Surface energy, band gap and ionisation energy across films that contain cadmium

For 18 films that contain cadmium, surface energy, band gap and ionisation energy were calculated with PBEsol, using the unnamed plane-wave code. The results are tabulated below.

| crystal | crystal structure | film | surface energy (J/m²) | band gap (eV) | ionisation energy (eV) |
|---|---|---|---|---|---|
| BaCd2As2(10-11) | P-3m1 | 6.9 Å | 0.71 | 0.6 | 4.21 |
| CdTiO3(10-11) | R-3 | 8.7 Å | 1.09 | 2.7 | 6.22 |
| CdGeAs2(110) | I-42d | 12.6 Å | 0.57 | 0.6 | 4.99 |
| CdSn4Se5(100) | I4/m | 9.3 Å | 0.34 | 0.4 | 4.33 |
| K2ZnCdBi2(11-20) | P-6m2 | 7.2 Å | 0.38 | 0.2 | 3.78 |
| CdHgS2(100) | Pna2_1 | 7.2 Å | 0.28 | 1.1 | 5.73 |
| Cd2TeSe(11-20) | P3m1 | 8.9 Å | 0.23 | 1.5 | 5.59 |
| Cd4PbS5(010) | C2/m | 3.9 Å | 0.40 | 1.8 | 5.53 |
| Zn2CdSe3(10-10) | P6_3mc | 10.6 Å | 0.30 | 1.3 | 5.56 |
| CdBiBrO2(010) | P2_1/m | 8.4 Å | 0.45 | 2.8 | 6.34 |
| TiCdCu2S4(100) | I-42m | 10.9 Å | 0.76 | 0.8 | 6.30 |
| Zn4CdS5(11-20) | R3m | 5.8 Å | 0.51 | 2.2 | 5.98 |
| Cd5SeS4(11-20) | R3m | 8.3 Å | 0.39 | 1.6 | 5.93 |
| CdTe(110) | zinc blende | 13.8 Å | 0.27 | 1.2 | 5.25 |
| MgZn2Cd3O6(10-10) | P31m | 15.2 Å | 0.72 | 0.7 | 5.82 |
| MgZnCd2S4(11-20) | P3m1 | 8.0 Å | 0.42 | 2.2 | 6.15 |
| Mg3Zn2CdO6(10-10) | P31m | 14.9 Å | 1.19 | 1.6 | 5.89 |
| In4CdSb4S(11-20) | R3m | 6.8 Å | 0.41 | 0.4 | 4.77 |

Band gap ranges from 0.2 eV for K2ZnCdBi2(11-20) to 2.8 eV for CdBiBrO2(010). Band gap and ionisation energy tend to rise together: where band gap is larger, ionisation energy is usually higher. The tendency does not hold for Cd4PbS5(010) and TiCdCu2S4(100). Despite a larger band gap (1.8 eV against 0.8 eV), Cd4PbS5(010) has a lower ionisation energy, 5.53 eV against 6.30 eV. Averaged over the 4 crystals that contain oxygen, band gap is 1.9 eV. Over the remaining crystals it is 1.1 eV.